## Crystals of space group F-43m that contain oxygen: calculated lattice parameter a and formation energy

Below we give the lattice parameter a and formation energy for 9 crystals of space group F-43m that contain oxygen, as calculated with SevenNet-l3i5+D3(BJ) in SevenNet. We derive the mean atomic mass from each formula, independently of the calculations.

```
crystal     a (Å)  mean atomic mass (u)  formation energy (eV/atom)
Ag8S3O      10.48                 81.26                        0.08
Ag8SO3       9.91                 78.58                        0.06
BaNaHfNbO6   8.18                 52.77                       -2.95
NaSrHfNbO6   8.12                 47.80                       -2.95
NaCaHfNbO6   8.08                 43.05                       -2.89
SnSiO4       8.16                 35.13                       -1.97
TiGeO4       8.20                 30.75                       -2.25
SiGeO4       7.70                 27.45                       -2.13
Al2CO        9.01                 20.49                       -1.15
```

The lattice parameter a and the formation energy follow a common trend: where the lattice parameter a is larger, the formation energy is usually higher too. Compared with SiGeO4, BaNaHfNbO6 has a larger lattice parameter a (8.18 Å against 7.70 Å), yet a lower formation energy (-2.95 eV/atom against -2.13 eV/atom), contrary to the trend. The largest lattice parameter a belongs to Ag8S3O (10.48 Å) and the smallest lattice parameter a to SiGeO4 (7.70 Å).